Crystals that contain aluminium and their calculated elastic constant C11, density and isotopically pure lattice thermal conductivity at 300 K

The following values of elastic constant C11, density and isotopically pure lattice thermal conductivity at 300 K were obtained from PET-OMAD-S calculations in UPET for 8 crystals that contain aluminium.

| crystal | C11 (GPa) | density (g/cm³) | lattice thermal conductivity at 300 K, single isotopes (W/(m K)) |
|---|---|---|---|
| AlGa3InN5 (R3m) | 302 | 5.830 | 65.93 |
| AlBP2 (P3m1) | 156 | 2.632 | 57.31 |
| AlGa2InP4 (P-4m2) | 134 | 3.919 | 29.70 |
| AlIn4P5 (R3m) | 118 | 4.371 | 28.94 |
| AlGa2In2P5 (R3m) | 127 | 4.109 | 27.41 |
| GaAlSb2 (P3m1) | 85 | 4.900 | 26.13 |
| AlGa3InAs5 (R3m) | 110 | 5.051 | 14.93 |
| Al2InSb3 (I-4m2) | 87 | 4.796 | 12.85 |

Among these crystals, the elastic constant C11 of AlGa3InN5 is the highest, at 302 GPa. That of GaAlSb2 is the lowest, at 85 GPa. On the whole, a higher elastic constant C11 goes together with a higher isotopically pure lattice thermal conductivity at 300 K in this table. One exception concerns AlGa2In2P5 and AlIn4P5. The elastic constant C11 is higher for AlGa2In2P5 (127 GPa) than for AlIn4P5 (118 GPa), while the isotopically pure lattice thermal conductivity at 300 K of AlGa2In2P5, at 27.41 W/(m K), is lower than that of AlIn4P5, at 28.94 W/(m K).